# Films with (100) faces that contain oxygen: surface energy, electron affinity, ionisation energy and minimum direct gap

The following surface energy, electron affinity, ionisation energy and minimum direct gap values were obtained from Quantum ESPRESSO calculations with PBE. The set comprised 10 films with (100) faces that contain oxygen.

```
crystal	crystal structure	film	surface energy (J/m²)	electron affinity (eV)	ionisation energy (eV)	minimum direct gap (eV)
GeO2(100)	Pbcn	4.4 Å	1.1	5.9	8.0	2.14
TeO3(100)	Pnma	7.9 Å	1.1	8.2	8.9	0.74
LaAlO3(100)	I4/mcm	5.4 Å	1.0	2.1	5.6	3.64
Sr2HfSnO6(100)	I4/m	5.8 Å	1.0	2.5	5.4	2.96
TaInS2O2(100)	Cmmm	6.8 Å	0.6	6.4	7.3	0.82
Na2La2Sb2O(100)	Imm2	9.4 Å	0.5	2.8	3.2	0.40
Ga2O3(100)	C2/m	12.1 Å	0.5	5.0	7.0	2.06
NaTaO3(100)	Cmcm	3.6 Å	0.4	3.6	6.5	2.90
YClO(100)	P4/nmm	3.9 Å	0.3	2.3	7.2	5.06
Sc4Se2SO3(100)	C2	4.4 Å	0.3	3.6	5.4	1.77
```

In most cases, the crystals with the larger electron affinity showed the smaller minimum direct gap. GeO2(100) and Na2La2Sb2O(100) went against this trend. GeO2(100) had the larger electron affinity of the two (5.9 eV against 2.8 eV), yet its minimum direct gap was larger: 2.14 eV against 0.40 eV. The upper end of the minimum direct gap range was 5.06 eV, for YClO(100). The lower end was 0.40 eV, for Na2La2Sb2O(100).